Values of Drude plasma energy, elastic constant C44 and product of resistivity and mean free path were calculated for 18 crystals of two elements using PBEsol in Quantum ESPRESSO and are tabulated here.

```
crystal,structure,Drude plasma energy (eV),C44 (GPa),resistivity × mean free path (×10⁻¹⁶ Ω m²)
YAs,rock salt,2.554,39.0,55.119
TiGa,P4/mmm,4.977,117.4,9.393
NiMo3,Cu3Au type,7.654,148.0,5.886
Cu3Au,Cu3Au type,7.226,81.8,9.489
LaPd3,Cu3Au type,4.566,59.0,18.734
TiW2,CdI2 type,6.083,95.5,6.674
HfOs,CsCl type,4.517,114.2,22.400
PdPt,P4/mmm,7.778,89.5,4.031
AlIr,CsCl type,4.429,138.2,22.517
TiMo2,CdI2 type,6.160,85.8,6.631
TaMo,CsCl type,8.175,71.8,6.658
MgAg,CsCl type,8.507,56.1,9.133
LaHg,CsCl type,4.904,27.6,10.040
HfAl3,Cu3Au type,7.324,77.7,8.617
FeCo,CsCl type,6.488,150.8,7.379
NbZn,P4/mmm,5.877,131.4,9.601
NbN,WC type,1.661,234.1,56.629
ScAl,CsCl type,3.473,95.5,20.182
```

Knowing the Drude plasma energy of a crystal here says little about its elastic constant C44. The largest and smallest values of elastic constant C44 are found for NbN (234.1 GPa) and LaHg (27.6 GPa) respectively. For TiGa and LaHg, the Drude plasma energy hardly differs (4.977 eV against 4.904 eV), whereas the elastic constant C44 differs markedly (117.4 GPa against 27.6 GPa).